Crystals that contain oxygen: band gap and elastic constant C11

This table covers 9 crystals that contain oxygen. For each crystal it gives the band gap and elastic constant C11. The values come from calculations with LAK, run in VASP.

```
crystal	band gap (eV)	C11 (GPa)
RbAlO2 (Fd-3m)	4.274	131
CsAlO2 (Fd-3m)	5.441	143
SrPbO3 (cubic perovskite)	0.000	258
ZrSnO3 (cubic perovskite)	2.314	300
ZrGeO3 (cubic perovskite)	1.696	313
MgO (rock salt)	5.946	316
TiGeO3 (cubic perovskite)	2.442	322
CaSnO3 (cubic perovskite)	2.850	322
HfO2 (fluorite)	4.479	605
```

No crystal in the table has an elastic constant C11 above that of HfO2, which is 605 GPa. None has an elastic constant C11 below that of RbAlO2, which is 131 GPa. In this table, the band gap and the elastic constant C11 show no clear relation.